### Computed change in volume per atom and distance to the site's neighbours for point defects in crystals that contain selenium

We calculate change in volume per atom and distance to the site's neighbours for 7 point defects in crystals that contain selenium with r2SCAN+D3(BJ), running the unnamed code, and list the results below.

```
crystal      crystal structure                      defect  change in volume (%)  mean distance to neighbours (Å)
Ga2Tl2Se3S                P3m1                     16.7% P                 -1.48                           2.3139
InCuSe2                  I-42d  Re-doped, cell of 32 atoms                 -1.74                           2.4040
Ga3InTe2Se2               P3m1  Al-doped, cell of 32 atoms                 -0.91                           2.4590
Hf2SnSe3S3                P3m1  Al-doped, cell of 36 atoms                 -3.05                           2.4722
Mo3TeSeS4                   Cm  Br-doped, cell of 45 atoms                  1.10                           2.5908
GaIn2Se3                    P1  Cd-doped, cell of 36 atoms                  0.22                           2.6605
KNaSe             half-Heusler  As-doped, cell of 24 atoms                  1.10                           3.1838
```

The change in volume per atom and the distance to the site's neighbours tend to rise together here: a larger change in volume per atom usually comes with a larger distance to the site's neighbours. Ga2Tl2Se3S with 16.7% P and Al-doped Hf2SnSe3S3 do not fit the tendency. With the larger change in volume per atom (-1.48 % against -3.05 %), Ga2Tl2Se3S with 16.7% P still has the smaller distance to the site's neighbours (2.3139 Å against 2.4722 Å). Among these crystals, As-doped KNaSe shows the largest distance to the site's neighbours (3.1838 Å), while Ga2Tl2Se3S with 16.7% P shows the smallest (2.3139 Å).